**Crystals of three elements: volume per atom, density, bulk modulus and shear modulus**

For 12 crystals of three elements I ran HSE06 calculations in the unnamed code. The table gives the resulting volume per atom, density, bulk modulus and shear modulus.

| crystal | structure | volume per atom (Å³) | density (g/cm³) | bulk modulus (GPa) | shear modulus (GPa) |
|---|---|---|---|---|---|
| NbRuMo2 | P4/mmm | 15.41 | 10.397 | 271.15 | 99.5 |
| InIrO4 | I4_1md | 11.63 | 8.831 | 217.90 | 72.2 |
| Al3Rh2Ru | P4/mmm | 13.08 | 8.203 | 219.74 | 128.3 |
| HfTaAl4 | F-43m | 16.34 | 7.917 | 140.49 | 97.0 |
| Cd3PbSe4 | Pm-3m | 24.60 | 7.260 | 61.00 | 29.1 |
| Nb2CuSi2 | Immm | 14.46 | 7.019 | 198.18 | 113.1 |
| Y3Zn2Ag | P4/mmm | 23.43 | 5.969 | 63.27 | 34.9 |
| La3ScO | Pm-3m | 26.99 | 5.878 | 57.44 | 31.4 |
| MgScCu2 | Heusler | 16.49 | 4.944 | 78.47 | 35.9 |
| CaAl2Te4 | P-42m | 36.93 | 3.882 | 27.69 | 6.0 |
| TiAl5Co | P4/mmm | 14.97 | 3.831 | 124.65 | 80.0 |
| Ti2N2O | I4/mmm | 13.92 | 3.333 | 190.42 | 52.8 |

Crystals with a higher shear modulus mostly have a higher bulk modulus too. One exception: HfTaAl4 has a higher shear modulus than InIrO4, 97.0 GPa against 72.2 GPa, but its bulk modulus is lower, 140.49 GPa against 217.90 GPa. I also find TiAl5Co and Ti2N2O out of line. With 80.0 GPa for TiAl5Co and 52.8 GPa for Ti2N2O, TiAl5Co has the higher shear modulus. Its bulk modulus, 124.65 GPa, is still lower than that of Ti2N2O, 190.42 GPa. The shear modulus ranges from 6.0 GPa for CaAl2Te4 to 128.3 GPa for Al3Rh2Ru.